For 13 crystals of four elements, the table reports mean nearest-neighbour distances as obtained from calculations with PET-MAD-S 1.6. These calculations were carried out in UPET 0.3.1. The column of mean atomic masses is derived from the formulas, not from the calculations.

```
crystal     structure  mean atomic mass (u)  mean nearest-neighbour distance (Å)
Al6GaInN8          Pm                    29                               1.9045
NaScSe2O6        Pnma                    32                               1.8133
Ba2SrSeO6         R-3                    54                               2.0976
CdGePN           P3m1                    58                               2.0502
ZrMoCS         P6_3mc                    58                               2.3083
SnGeSiC            Cm                    58                               2.0832
Zr3HfC2N2        Imm2                    63                               2.2990
Hf2NbVSi4        Pmmm                    77                               2.5775
Mg2CdHgSe4       Pmm2                    85                               2.5996
Hf2VPtSi4          Pm                    89                               2.4698
CsAlTeSe         Fmmm                    92                               2.7510
Ir2SbAsS2        P2_1                   108                               2.4186
Pb4Te2SeS      P4/mmm                   149                               3.1664
```

Where the mean nearest-neighbour distance is larger, the mean atomic mass is usually higher as well. Mg2CdHgSe4 runs against this tendency when compared with Ir2SbAsS2. Its mean nearest-neighbour distance is larger, with 2.5996 Å as opposed to 2.4186 Å. Its mean atomic mass, however, is lower, with 85 u as opposed to 108 u. Of the crystals listed, Pb4Te2SeS has the largest mean nearest-neighbour distance, at 3.1664 Å. The smallest mean nearest-neighbour distance belongs to NaScSe2O6, at 1.8133 Å.